Each row is one of 8 crystals of two elements, and the columns give its effective hole mass, band gap and effective electron mass as calculated with PBE+D3(BJ) using CP2K 2026.2. The structures used here come from an earlier relaxation with PBEsol, a different method.

| crystal | hole mass (mₑ) | band gap (eV) | electron mass (mₑ) |
|---|---|---|---|
| BaO2 (I4/mmm) | 2.89 | 2.19 | 0.6 |
| KCl (rock salt) | 1.64 | 5.23 | 0.4 |
| Li3N (P6_3/mmc) | 1.15 | 1.25 | 0.3 |
| KI (rock salt) | 1.01 | 4.01 | 0.3 |
| SiC3 (Imm2) | 0.53 | 0.55 | 0.4 |
| Li3As (P6_3/mmc) | 0.51 | 0.67 | 0.3 |
| Li3Sb (P6_3/mmc) | 0.43 | 0.44 | 0.3 |
| BP (zinc blende) | 0.28 | 1.36 | 0.3 |

BaO2 has the largest effective hole mass, 2.89 mₑ, and BP the smallest, 0.28 mₑ. Where the effective hole mass is larger, the effective electron mass is usually larger too. Not every pair follows this. For Li3N and SiC3 the effective hole mass is 1.15 mₑ and 0.53 mₑ, and the effective electron mass is 0.3 mₑ and 0.4 mₑ, so Li3N has the larger effective hole mass but the smaller effective electron mass.

With PBE+D3(BJ), calculated band gaps tend to come out smaller than measured ones.